Calculated band gaps for crystals of space group P2_1/c

The band gaps in the following table were computed in VASP 6.6.1 with PBEsol, for 14 crystals of space group P2_1/c. The mean atomic mass in the table is not a result of the calculations. It follows directly from the formula.

| crystal | band gap (eV) | mean atomic mass (u) |
|---|---|---|
| FeSbS | 0.56 | 69.9 |
| SrTiGeO5 | 2.91 | 36.0 |
| HfMoO4 | 0.00 | 56.4 |
| RbBSe3 | 1.46 | 66.6 |
| CrF2 | 0.72 | 30.0 |
| VP2O7 | 0.00 | 22.5 |
| ZrHfS4 | 0.30 | 66.3 |
| LiBiO3 | 0.58 | 52.8 |
| Sb2O5 | 0.40 | 46.2 |
| CoSb2 | 0.00 | 100.8 |
| LaCuTeS | 0.34 | 90.5 |
| Al9Pt2 | 0.00 | 57.5 |
| HfVS4 | 0.00 | 59.6 |
| YScTi2O6 | 0.00 | 32.6 |

In this table, the band gap and the mean atomic mass are not related in any clear way.